### Point defects in crystals that contain silver: calculated defect formation energy, outward shift of the neighbours and maximum shift of a host atom

Listed below are defect formation energy, outward shift of the neighbours and maximum shift of a host atom for 7 point defects in crystals that contain silver. None of the values is measured, since all come from MACE-MPA-0 calculations in MACE.

\begin{tabular}{lrrrrr}
\hline
crystal & crystal structure & defect & defect formation energy (eV) & mean outward shift of neighbours (Å) & max. shift of a host atom (Å) \\
\hline
KAgGeF6 & F-43m & K vacancy, cell of 35 atoms & 4.478 & 0.201 & 0.452 \\
AgBiTeSe & R3m & Te-on-Ag antisite, cell of 28 atoms & 0.843 & 0.099 & 0.155 \\
Mg14AgSb & P-6m2 & Sb-on-Mg antisite (next to 2 Ag and 10 Mg), cell of 32 atoms & -0.323 & 0.004 & 0.047 \\
Ta2Ag & Cmmm & Ta-on-Ag antisite, cell of 36 atoms & -1.058 & 0.002 & 0.062 \\
AgW3 & P2/m & Ag vacancy, cell of 23 atoms & 0.584 & -0.064 & 0.249 \\
Ag2Te & P2\_1/c & Ag vacancy (10-fold site), cell of 23 atoms & 0.165 & -0.067 & 0.216 \\
Cu3AgBr4 & P-42m & Cu-on-Ag antisite, −2\% biaxial strain in the (001) plane, cell of 32 atoms & 0.181 & -0.202 & 0.202 \\
\hline
\end{tabular}

At 0.452 Å, the maximum shift of a host atom of the K vacancy in KAgGeF6 is the largest in the set. At 0.047 Å, that of the Sb-on-Mg antisite in Mg14AgSb is the smallest. The data show a tendency for the defect formation energy and the maximum shift of a host atom to move together. A crystal with a higher defect formation energy mostly has a larger maximum shift of a host atom. One exception concerns the Te-on-Ag antisite in AgBiTeSe and the Ag vacancy in Ag2Te. Of the two, the Te-on-Ag antisite in AgBiTeSe has the higher defect formation energy, at 0.843 eV compared with 0.165 eV. Its maximum shift of a host atom of 0.155 Å is nevertheless smaller than the 0.216 Å found for the Ag vacancy in Ag2Te.